Formation energy, bulk modulus, transverse speed of sound and shear modulus for a set of crystals of space group Pmm2

The table below lists the formation energy, bulk modulus, transverse speed of sound and shear modulus of 13 crystals of space group Pmm2. I calculate all values with PET-MAD-S 1.6 in UPET.

```json
[
  {"crystal": "TaVN2", "formation energy (eV/atom)": -1.3477, "bulk modulus (GPa)": 293.7, "transverse speed of sound (km/s)": 4.7, "shear modulus (GPa)": 241.32},
  {"crystal": "AlCuAg2", "formation energy (eV/atom)": -0.0214, "bulk modulus (GPa)": 108.0, "transverse speed of sound (km/s)": 2.1, "shear modulus (GPa)": 36.75},
  {"crystal": "ZnAg6Sn", "formation energy (eV/atom)": 0.0137, "bulk modulus (GPa)": 79.3, "transverse speed of sound (km/s)": 1.5, "shear modulus (GPa)": 22.96},
  {"crystal": "AlGa5As4P2", "formation energy (eV/atom)": -0.4894, "bulk modulus (GPa)": 68.3, "transverse speed of sound (km/s)": 3.0, "shear modulus (GPa)": 42.79},
  {"crystal": "Ga4As3P", "formation energy (eV/atom)": -0.4578, "bulk modulus (GPa)": 65.9, "transverse speed of sound (km/s)": 2.9, "shear modulus (GPa)": 42.31},
  {"crystal": "TlCuSeS", "formation energy (eV/atom)": -0.3233, "bulk modulus (GPa)": 62.4, "transverse speed of sound (km/s)": 1.7, "shear modulus (GPa)": 19.68},
  {"crystal": "Al2SbAs", "formation energy (eV/atom)": -0.4093, "bulk modulus (GPa)": 57.9, "transverse speed of sound (km/s)": 2.9, "shear modulus (GPa)": 33.44},
  {"crystal": "MgCdHg2S4", "formation energy (eV/atom)": -0.7337, "bulk modulus (GPa)": 56.6, "transverse speed of sound (km/s)": 1.6, "shear modulus (GPa)": 14.63},
  {"crystal": "Zn2Cd2TeSe2S", "formation energy (eV/atom)": -0.7516, "bulk modulus (GPa)": 52.4, "transverse speed of sound (km/s)": 2.0, "shear modulus (GPa)": 21.21},
  {"crystal": "Al5InSb6", "formation energy (eV/atom)": -0.2552, "bulk modulus (GPa)": 49.4, "transverse speed of sound (km/s)": 2.4, "shear modulus (GPa)": 25.04},
  {"crystal": "MgCdHg2Se4", "formation energy (eV/atom)": -0.6792, "bulk modulus (GPa)": 46.8, "transverse speed of sound (km/s)": 1.5, "shear modulus (GPa)": 14.01},
  {"crystal": "Ga4BiSb3", "formation energy (eV/atom)": -0.1802, "bulk modulus (GPa)": 45.6, "transverse speed of sound (km/s)": 2.1, "shear modulus (GPa)": 27.52},
  {"crystal": "MgCdHg2Te4", "formation energy (eV/atom)": -0.5212, "bulk modulus (GPa)": 38.5, "transverse speed of sound (km/s)": 1.3, "shear modulus (GPa)": 10.99}
]
```

TaVN2 has the highest transverse speed of sound in the table, 4.7 km/s, and MgCdHg2Te4 the lowest, 1.3 km/s. The shear modulus and the transverse speed of sound mostly go together. A higher shear modulus usually comes with a higher transverse speed of sound. Against this tendency, ZnAg6Sn has a higher shear modulus than TlCuSeS (22.96 GPa against 19.68 GPa) and yet a lower transverse speed of sound (1.5 km/s against 1.7 km/s). Averaged over the crystals that contain magnesium, 3 in all, the transverse speed of sound is 1.5 km/s. For the rest it is 2.5 km/s. Take MgCdHg2S4 1.6 km/s, MgCdHg2Se4 1.5 km/s, MgCdHg2Te4 1.3 km/s: one element moves down its group, and each step lowers the transverse speed of sound.